### Results for crystals of two elements: longitudinal speed of sound, Debye temperature and Young's modulus

Listed here are longitudinal speed of sound, Debye temperature and Young's modulus for 18 crystals of two elements. The values were obtained from calculations with PBE in VASP 6.6.1.

```
crystal     structure  longitudinal speed of sound (km/s)  elastic Debye temperature (K)  Young's modulus (GPa)
VN            WC type                               10.40                        1028.25                 616.08
HfC         rock salt                                6.22                         541.49                 441.54
ZrN         NiAs type                                7.78                         641.46                 359.23
WMo         CsCl type                                5.65                         403.06                 351.18
Si3N4          P6_3/m                               11.23                         936.18                 308.78
ScPt3      Cu3Au type                                4.46                         315.76                 242.65
HfS           WC type                                5.25                         390.97                 236.20
TaFe3           Fm-3m                                5.36                         388.15                 222.00
BSb          wurtzite                                5.96                         469.73                 199.80
AlMo3           Fm-3m                                5.97                         370.59                 174.62
LaN         rock salt                                5.60                         393.45                 171.15
Ru2P     antifluorite                                5.92                         334.18                 146.79
SiGe            P-3m1                                6.18                         441.91                 130.09
NbCd3      Cu3Au type                                4.22                         283.18                 122.93
CuO         rock salt                                5.70                         354.98                  97.03
MgAl          WC type                                6.07                         388.91                  56.85
Li5Zn           P-62m                                4.45                         300.60                  22.82
HgSb4          P2_1/c                                2.14                         117.16                  22.64
```

In general, the Debye temperature is higher where the Young's modulus is higher. One exception is given by ScPt3 and SiGe, with values of Young's modulus of 242.65 GPa and 130.09 GPa and values of Debye temperature of 315.76 K and 441.91 K. Here the crystal with the higher Young's modulus, ScPt3, has the lower Debye temperature. A second departure is seen between Ru2P and MgAl. The Young's modulus is higher for Ru2P (146.79 GPa) than for MgAl (56.85 GPa), whereas the Debye temperature is lower for Ru2P (334.18 K) than for MgAl (388.91 K). The Young's modulus is highest for VN and lowest for HgSb4, with values of 616.08 GPa and 22.64 GPa respectively. A mean Young's modulus of 363.81 GPa is found for the 4 crystals that contain nitrogen. For the others, the mean is 176.22 GPa.